## Calculated elastic constant C11, transverse speed of sound, elastic constant C33 and formation energy of crystals that contain tungsten

For 18 crystals that contain tungsten, the elastic constant C11, transverse speed of sound, elastic constant C33 and formation energy given below were calculated with PBEsol in VASP.

```
crystal           C11 (GPa)  transverse speed of sound (km/s)  C33 (GPa)  formation energy (eV/atom)
WS3 (P6/mmm)            163                             3.124     216.67                      −0.061
Ti2WSi2 (P4/mbm)        387                             4.039     251.46                      −0.740
Ti3W5 (R32)             294                             1.877     276.59                       0.055
Al5W (P6_322)           255                             4.215     296.56                      −0.163
Cu5W (P6_322)           286                             2.126     306.92                       0.339
Ta3Al2W3 (R32)          355                             2.612     341.75                      −0.109
NbWSi (P-62m)           409                             3.343     344.68                      −0.493
Ti3Ru2W (P4/mmm)        377                             3.134     363.88                      −0.493
WB2 (P6/mmm)            626                             3.524     410.62                      −0.128
WSiC2 (R3m)             429                             3.676     463.08                       0.303
CoRu2W (P4/mmm)         486                             3.506     470.46                      −0.034
Re3W (P4/mmm)           573                             2.468     478.88                       0.215
TaW2Mo3 (P4/mmm)        510                             3.020     503.69                      −0.099
WMo2 (I4/mmm)           514                             3.188     512.73                      −0.009
WMoB (P3m1)             503                             3.613     529.57                      −0.182
W2MoN3 (P-6m2)          671                             3.473     730.21                      −0.391
TaW2N3 (R32)            678                             3.622     780.82                      −0.656
WMo3N4 (P-3m1)          659                             4.557     814.07                      −0.571
```

Ordered by elastic constant C11, the crystals fall roughly into the same order of elastic constant C33. WB2 is an exception: its elastic constant C11 is higher than that of WMoB (626 GPa against 503 GPa), yet its elastic constant C33 is lower (410.62 GPa against 529.57 GPa).

Ti2WSi2 and Cu5W also break the trend: the elastic constant C11 of Ti2WSi2 is higher, at 387 GPa compared with 286 GPa, yet its elastic constant C33 is lower, at 251.46 GPa compared with 306.92 GPa. The elastic constant C33 ranges from 216.67 GPa for WS3 to 814.07 GPa for WMo3N4.